## Minimum direct gaps for a set of crystals of space group Imm2 that contain selenium

The table lists minimum direct gaps for 17 crystals of space group Imm2 that contain selenium, calculated with HSE06 in VASP. Structures used here come from an earlier relaxation with PBEsol. The mean atomic mass follows directly from the composition and is not a calculation result.

```
crystal	minimum direct gap (eV)	mean atomic mass (u)
Hg3Pb2Te4Se	1.2	160.55
SnPb2TeSe2	0.3	136.44
MgHg2Te2Se	0.7	126.61
Cd3Te2Se	1.4	111.90
Cd2PbSe3	2.4	111.49
Cd5TeSe4	1.3	100.55
In2Se3	1.2	93.31
Sc2GeTe3Se	0.9	89.19
Zn3Te2Se	2.1	88.39
MgCd4Se4S	1.9	82.19
Zn5TeSe4	2.1	77.04
Zn5TeSe3S	2.2	72.35
ZnCd2SeS2	2.2	72.22
Mg3Te2Se	3.1	67.85
Zn5TeSeS3	2.3	62.97
Mg5TeSe4	2.9	56.50
Mg3TeSeS	3.0	51.92
```

Crystals with a larger minimum direct gap tend to have a lower mean atomic mass. Compared with MgCd4Se4S, Cd2PbSe3 has a larger minimum direct gap (2.4 eV against 1.9 eV) but a higher mean atomic mass (111.49 u against 82.19 u), contrary to the tendency. Mg3Te2Se has the largest minimum direct gap, at 3.1 eV. SnPb2TeSe2 has the smallest, at 0.3 eV.